The change in volume per atom and distance to the site's neighbours of chlorine-doped crystals that contain sulfur

The values in the table come from PET-OMat-S+D3(BJ) calculations in UPET and give the change in volume per atom and distance to the site's neighbours of 10 chlorine-doped crystals that contain sulfur.

```
crystal,crystal structure,defect,change in volume (%),mean distance to neighbours (Å)
HfSeS,P3m1,"Cl-doped, cell of 27 atoms",-0.52,2.67
ZnCdSeS,Pmm2,"Cl-doped, cell of 32 atoms",1.40,2.72
Mo2TeSe2S,P-3m1,"Cl-doped, cell of 36 atoms",-0.42,2.47
Mo4TeSeS6,P3m1,"Cl-doped, cell of 36 atoms",0.30,2.51
ZnS,P6_3mc,"Cl-doped, cell of 48 atoms",0.68,2.58
Zr2SeS3,P3m1,"Cl-doped, cell of 24 atoms",-0.51,2.68
W4SeS7,P3m1,"Cl-doped, cell of 36 atoms",0.23,2.51
Cd2HgSeS2,P3m1,"Cl-doped, cell of 24 atoms",0.66,2.78
Sn4Se7S,P3m1,"Cl-doped, cell of 36 atoms",-0.24,2.81
Hf3SeS5,P3m1,"Cl-doped, cell of 36 atoms",-0.58,2.64
```

The table shows no clear relation between the change in volume per atom and the distance to the site's neighbours. The distance to the site's neighbours ranges from 2.47 Å for Cl-doped Mo2TeSe2S to 2.81 Å for Cl-doped Sn4Se7S.